Overview of formation energy and mean nearest-neighbour distance in crystals that contain zirconium

The formation energy and mean nearest-neighbour distance shown here for 10 crystals that contain zirconium come from rMS-RPBEl calculations run in VASP 6.6.1.

```json
[
  {"crystal": "ZrTiIrMo", "structure": "F-43m", "formation energy (eV/atom)": -0.543, "mean nearest-neighbour distance (Å)": 2.7759},
  {"crystal": "Zr3Al3NiCu2", "structure": "P-62m", "formation energy (eV/atom)": -0.558, "mean nearest-neighbour distance (Å)": 2.5779},
  {"crystal": "Zr3Al3Cu2Rh", "structure": "P-62m", "formation energy (eV/atom)": -0.627, "mean nearest-neighbour distance (Å)": 2.6126},
  {"crystal": "Zr2C", "structure": "Fd-3m", "formation energy (eV/atom)": -0.728, "mean nearest-neighbour distance (Å)": 2.2952},
  {"crystal": "Zr2HfTiS8", "structure": "C222", "formation energy (eV/atom)": -1.306, "mean nearest-neighbour distance (Å)": 2.4815},
  {"crystal": "ZrS2", "structure": "Pca2_1", "formation energy (eV/atom)": -1.392, "mean nearest-neighbour distance (Å)": 2.5442},
  {"crystal": "Zr2HfTiS6O2", "structure": "C2", "formation energy (eV/atom)": -1.609, "mean nearest-neighbour distance (Å)": 2.2136},
  {"crystal": "Zr2HfTiS4O4", "structure": "C2", "formation energy (eV/atom)": -2.079, "mean nearest-neighbour distance (Å)": 2.1147},
  {"crystal": "Zr2HfTiS2O6", "structure": "C2", "formation energy (eV/atom)": -2.544, "mean nearest-neighbour distance (Å)": 2.0298},
  {"crystal": "Zr2HfTiO8", "structure": "C222", "formation energy (eV/atom)": -3.229, "mean nearest-neighbour distance (Å)": 2.0251}
]
```

Of all entries, ZrTiIrMo has the highest formation energy, at -0.543 eV/atom, and Zr2HfTiO8 the lowest, at -3.229 eV/atom. Crystals with a larger mean nearest-neighbour distance mostly have a higher formation energy as well. ZrS2 and Zr2C go against this tendency. The mean nearest-neighbour distance of ZrS2 is larger (2.5442 Å against 2.2952 Å), but its formation energy is lower (-1.392 eV/atom against -0.728 eV/atom). A mean formation energy of -2.365 eV/atom is found for the 4 crystals that contain oxygen, against -0.859 eV/atom for the others.